### A table of effective hole mass, effective electron mass and density for crystals that contain nitrogen

I calculated the effective hole mass, effective electron mass and density of 11 crystals that contain nitrogen with revPBE, using GPAW 26.7.0, and the values are collected below.

| crystal | structure | hole mass (mₑ) | electron mass (mₑ) | density (g/cm³) |
|---|---|---|---|---|
| YAlGaN3 | Imm2 | 0.4 | 0.17 | 5.6 |
| Al2GaInN4 | P3m1 | 0.6 | 0.18 | 4.9 |
| ZnSiN2 | R3m | 0.5 | 0.19 | 4.6 |
| YAl2GaN4 | P3m1 | 0.9 | 0.24 | 4.3 |
| AlGa2B3P3N3 | P31m | 0.4 | 0.26 | 3.8 |
| ScAl2GaN4 | P3m1 | 0.7 | 0.27 | 3.8 |
| Al2GaB3P3N3 | P31m | 0.4 | 0.28 | 3.4 |
| YSc2InN4 | P4mm | 0.4 | 0.29 | 5.6 |
| Si3Ge3N8 | R-3m | 0.7 | 0.33 | 5.2 |
| B2PN | P3m1 | 0.3 | 0.43 | 3.1 |
| ScAlGaN3 | Imm2 | 0.5 | 0.51 | 5.0 |

I find no clear link between the effective hole mass and the effective electron mass in this set. Split by whether they contain scandium, the crystals give mean effective electron masses of 0.36 mₑ (the 3 that do) and 0.26 mₑ (the rest).